The density of states near the Fermi level, electron mean free path at 300 K and lattice parameter a were calculated for 11 crystals of space group I-4m2. The method is r2SCAN. The program is the unnamed code.

| crystal | DOS within 0.2 eV of the Fermi level (states/eV per atom) | electron mean free path at 300 K (nm) | a (Å) |
|---|---|---|---|
| PdPtGe | 0.3 | 22 | 3.9987 |
| SrCuAgGe2 | 0.3 | 11 | 4.3679 |
| BaMgAl3 | 0.3 | 11 | 4.6259 |
| InAu2Pd | 0.4 | 10 | 4.1465 |
| BaMgIn3 | 0.3 | 9 | 4.8389 |
| SrCuAuGe2 | 0.3 | 8 | 4.3758 |
| BaMgGa3 | 0.3 | 7 | 4.5394 |
| SrCuPdGe2 | 0.4 | 6 | 4.3438 |
| Ti4CN2 | 0.7 | 3 | 4.2362 |
| Nb4CN2 | 0.5 | 3 | 4.4127 |
| Zr4CN2 | 0.6 | 3 | 4.6144 |

Consider BaMgAl3 11 nm, BaMgGa3 7 nm, BaMgIn3 9 nm. One element goes down a group from each crystal to the next. The electron mean free path at 300 K does not change in one direction. Crystals with a higher density of states near the Fermi level mostly have a shorter electron mean free path at 300 K. The tendency does not hold for InAu2Pd and BaMgGa3. The density of states near the Fermi level of InAu2Pd is higher (0.4 states/eV per atom, against 0.3 states/eV per atom for BaMgGa3). Its electron mean free path at 300 K is longer (10 nm, against 7 nm). Mean electron mean free path at 300 K of the 3 crystals that contain carbon: 3 nm. Mean electron mean free path at 300 K of the others: 10 nm.